Below are the density, mean nearest-neighbour distance and band gap of 15 crystals that contain phosphorus. All values were calculated with PW91 in SIESTA 5.4.2.

\begin{tabular}{lrrrr}
\hline
crystal & structure & density (g/cm³) & mean nearest-neighbour distance (Å) & band gap (eV) \\
\hline
AlInP2 & P-4m2 & 3.56 & 2.45 & 1.633 \\
MoP & WC type & 7.17 & 2.47 & 0.000 \\
Ga3In2P5 & R3m & 4.21 & 2.44 & 0.601 \\
Al4Ga3As2P5 & R3m & 3.35 & 2.41 & 1.030 \\
Al4Ga2As5P & Cm & 3.86 & 2.46 & 1.104 \\
Ga4SbAsP2 & I-4 & 4.66 & 2.45 & 0.491 \\
In2AsP & P-4m2 & 4.90 & 2.63 & 0.000 \\
In7Sb4P3 & R3m & 5.06 & 2.71 & 0.000 \\
ZrHfPtP & P2\_1/m & 11.26 & 2.62 & 0.000 \\
Mg3P2 & Pn-3m & 1.99 & 2.63 & 1.045 \\
GaInAsP & R3m & 4.72 & 2.52 & 0.000 \\
In2B3Sb4P & R3m & 5.68 & 2.36 & 0.000 \\
ScGaP2 & P3m1 & 3.10 & 2.46 & 1.042 \\
Ga8SbP5N2 & R3m & 4.49 & 2.26 & 0.000 \\
ZrHfCuP & P2\_1/m & 8.91 & 2.53 & 0.000 \\
\hline
\end{tabular}

For density, the extremes were ZrHfPtP at 11.26 g/cm³ and Mg3P2 at 1.99 g/cm³. As a tendency, crystals with a higher density showed a smaller band gap. A counterexample was AlInP2 compared with Mg3P2. Its density of 3.56 g/cm³ exceeded the 1.99 g/cm³ of Mg3P2, but its band gap of 1.633 eV was larger than the 1.045 eV of Mg3P2. Al4Ga2As5P and Al4Ga3As2P5 likewise departed from the tendency. With 3.86 g/cm³, Al4Ga2As5P had a higher density than Al4Ga3As2P5, which had 3.35 g/cm³, but the band gap of Al4Ga2As5P (1.104 eV) was larger than that of Al4Ga3As2P5 (1.030 eV).